### Calculated refractive index at 589 nm and density of crystals that contain lanthanum

Calculated values of refractive index at 589 nm and density for 6 crystals that contain lanthanum are collected in the table. All calculations used HSE06 and were run in VASP.

```
crystal	refractive index at 589 nm	density (g/cm³)
LaInO3 (cubic perovskite)	2.08	7.111
La2AlGaO6 (R-3)	2.00	6.913
LaAlO3 (cubic perovskite)	2.00	6.594
La2ScAlO6 (R-3)	2.03	6.162
LaYAl2O6 (P4/mmm)	1.98	6.062
LaYO3 (cubic perovskite)	2.13	5.845
```

No consistent trend links the density to the refractive index at 589 nm here. LaInO3 has the highest density in the table, at 7.111 g/cm³, and LaYO3 the lowest, at 5.845 g/cm³.